## Computed values of distance to the site's neighbours, change in volume per atom and maximum gap near the Fermi level for point defects in crystals that contain lead

The table below lists the distance to the site's neighbours, change in volume per atom and maximum gap near the Fermi level of 15 point defects in crystals that contain lead, all of which were calculated with PBE in the unnamed plane-wave code.

| crystal | crystal structure | defect | mean distance to neighbours (Å) | change in volume (%) | max. gap near the Fermi level (eV) |
|---|---|---|---|---|---|
| Pb4Te2SeS | Fmmm | 25% Cl | 3.272 | 1.054 | 0.32 |
| CdSnPb4Te6 | P-3m1 | Sb-doped, cell of 36 atoms | 3.156 | 0.524 | 0.51 |
| Pb3TeS2 | P-3m1 | Se-doped, cell of 24 atoms | 3.147 | −1.312 | 0.36 |
| Ge3PbTe2SeS | Pm | Br-doped, cell of 32 atoms | 3.147 | 0.974 | 0.46 |
| Pb4TeSeS2 | P2/m | Na-doped, cell of 32 atoms | 3.077 | −1.558 | 0.41 |
| PbS | rock salt | Se-doped, cell of 32 atoms | 3.057 | 0.676 | 0.47 |
| PbSe | rock salt | P-doped, cell of 32 atoms | 2.976 | −1.280 | 0.26 |
| Pb3TeSeS | P3m1 | Al-doped, cell of 24 atoms | 2.851 | −1.151 | 0.70 |
| Pb5Se3S2 | C2/m | Al-doped, cell of 30 atoms | 2.671 | −1.139 | 0.59 |
| HfTiPb2O6 | P4mm | In-doped, cell of 30 atoms | 2.668 | 0.060 | 0.82 |
| Zn3Hg2PbSe6 | Cm | 16.7% As | 2.505 | −0.360 | 0.58 |
| PbTiO3 | I4/m | Ge-doped, cell of 40 atoms | 2.372 | 0.194 | 1.98 |
| ZrTi2Pb3O9 | P4mm | Bi-doped, cell of 30 atoms | 2.335 | −5.745 | 2.07 |
| SrAg4PbO4 | C2 | P-doped, cell of 30 atoms | 2.319 | 4.769 | 0.81 |
| ZrTiPb2O6 | Pmm2 | Ta-doped, cell of 40 atoms | 1.978 | −2.344 | 2.46 |

The maximum gap near the Fermi level and the distance to the site's neighbours appear to be inversely linked, since a larger maximum gap near the Fermi level generally comes with a smaller distance to the site's neighbours in this set. Sb-doped CdSnPb4Te6 does not follow this trend, however: its maximum gap near the Fermi level is larger than that of P-doped PbSe (0.51 eV against 0.26 eV), yet its distance to the site's neighbours, 3.156 Å, is larger than the 2.976 Å of P-doped PbSe.